## Lattice parameter a and density of crystals of space group Pm-3n

Let's look at 9 crystals of space group Pm-3n. We use UPET 0.3.1 with PET-OMat-S to calculate their lattice parameter a and density, and the table sums them up. We don't compute the mean atomic mass. It follows directly from the chemical formula.

```
crystal  mean atomic mass (u)   a (Å)  density (g/cm³)
Tl3Au                     203  6.0917            11.90
W                         184  5.0835            18.59
IrMo3                     120  4.9833            12.88
Zr3Au                     118  5.5320             9.23
Nb3Rh                      95  5.1736             9.15
GaMo3                      89  4.9584             9.74
V3Pt                       87  4.8111            10.38
V3Ir                       86  4.7843            10.46
V3Sn                       68  4.9632             7.38
```

Lattice parameter a and mean atomic mass tend to move together here: a larger lattice parameter a usually comes with a higher mean atomic mass. One exception shows up with Zr3Au and W: Zr3Au has the larger lattice parameter a (5.5320 Å against 5.0835 Å), and still its mean atomic mass is lower, 118 u against 184 u. Of all these crystals, V3Ir shows the smallest lattice parameter a at 4.7843 Å, while Tl3Au reaches 6.0917 Å, the largest lattice parameter a here. The 3 crystals that contain vanadium have a mean lattice parameter a of 4.8529 Å, and the others have one of 5.3037 Å.